# Calculated density, shear modulus and bulk modulus of crystals of space group C2

For 11 crystals of space group C2, the density, shear modulus and bulk modulus were calculated with PET-OMAD-S, using UPET 0.3.1, and are given below.

| crystal | density (g/cm³) | shear modulus (GPa) | bulk modulus (GPa) |
|---|---|---|---|
| ZrHf3Ta2N6 | 13.4 | 146.1 | 265.07 |
| HfTiSi2Ge2 | 7.6 | 87.3 | 125.45 |
| Ti3MoSi2C6 | 4.2 | 61.1 | 187.06 |
| Cu2NCl | 5.2 | 10.7 | 90.44 |
| Zr2HfCN2 | 9.3 | 150.5 | 235.24 |
| Zn2Si2AsP3 | 3.8 | 50.0 | 84.90 |
| Al2GaInB2Sb6 | 5.3 | 28.6 | 60.04 |
| ZnCu4HgSi2Se8 | 5.9 | 26.5 | 68.01 |
| Cu4AuSn | 11.3 | 32.5 | 132.79 |
| AlIn4As3P2 | 5.0 | 28.6 | 60.58 |
| Li2Al2TeSe3 | 3.7 | 15.5 | 35.30 |

The shear modulus tended to follow the bulk modulus. Crystals whose bulk modulus was higher generally showed a higher shear modulus. The tendency did not hold for Cu2NCl and Al2GaInB2Sb6. Cu2NCl had a bulk modulus of 90.44 GPa and a shear modulus of 10.7 GPa, while Al2GaInB2Sb6 had 60.04 GPa and 28.6 GPa, so the higher bulk modulus came with the lower shear modulus. A mean shear modulus of 128.0 GPa was found for the 3 crystals that contain hafnium, compared with 31.7 GPa for the remaining ones. No crystal in the table had a shear modulus above that of Zr2HfCN2, which was 150.5 GPa, or below that of Cu2NCl, which was 10.7 GPa.

These calculations did not establish that all of the crystals can be made. Some of them have been described only on paper.